Computed elastic constant C13 and Young's modulus for crystals that contain lithium

The elastic constant C13 and Young's modulus of 10 crystals that contain lithium were computed at the PBE level with VASP 6.6.1. The table below gives the results.

\begin{tabular}{lrrr}
\hline
crystal & structure & C13 (GPa) & Young's modulus (GPa) \\
\hline
Li2TaSbO6 & R-3 & 102.0 & 252.1 \\
Li2TaSbO6 & P4/m & 51.4 & 243.4 \\
NaLiNb2O4 & P-3m1 & 44.5 & 242.9 \\
NaLiTa2O6 & R3 & 62.6 & 175.6 \\
Li6MoO6 & R-3 & 59.6 & 124.1 \\
LiPdClO6 & P312 & 10.4 & 72.8 \\
Li2NbBiO6 & R3 & 13.8 & 53.9 \\
LiBiTe2 & R-3m & 18.1 & 44.5 \\
LiInS2 & I-42d & 32.3 & 44.0 \\
CsLiS & P6\_3/mmc & 11.0 & 39.1 \\
\hline
\end{tabular}

The elastic constant C13 mostly rose with the Young's modulus across the table. LiPdClO6 and LiInS2 went against this tendency. LiPdClO6 had the higher Young's modulus (72.8 GPa against 44.0 GPa), yet its elastic constant C13 (10.4 GPa) was lower than that of LiInS2 (32.3 GPa). The 3 crystals that contain tantalum had a mean Young's modulus of 223.7 GPa. The others had a mean of 88.8 GPa.